Crystals that contain sulfur: calculated band gap and mean nearest-neighbour distance

This memo covers 13 crystals that contain sulfur. Their band gap and mean nearest-neighbour distance come from PBE calculations run in VASP and are given in the table that follows.

| crystal | structure | band gap (eV) | mean nearest-neighbour distance (Å) |
|---|---|---|---|
| Mg3SnPb2Se3S3 | Cm | 0.69 | 2.7707 |
| CdPbS2 | I4/mcm | 0.17 | 2.7494 |
| Mg2SeS | Ima2 | 2.68 | 2.5006 |
| BaS2 | I4/mmm | 1.58 | 2.4943 |
| Pt2PbTeS2 | P-4m2 | 0.00 | 2.4806 |
| Zn3Hg3TeS5 | P3m1 | 0.00 | 2.4413 |
| NaInGeS4 | P6_3 | 1.10 | 2.3686 |
| AgAsS | Pnma | 0.00 | 2.3529 |
| CuAgAs2S2 | Pmn2_1 | 0.00 | 2.3257 |
| ZrWS4 | P222_1 | 0.00 | 2.3173 |
| Lu2Y2S3O3 | C2 | 3.02 | 2.2840 |
| FeS | Pnma | 0.00 | 2.2222 |
| Zr2Si2SO7 | Cm | 2.83 | 1.7606 |

The largest mean nearest-neighbour distance in the table belongs to Mg3SnPb2Se3S3, and the smallest mean nearest-neighbour distance belongs to Zr2Si2SO7. No clear trend links band gap to mean nearest-neighbour distance in this set of crystals. Band gaps from PBE usually come out below the measured ones.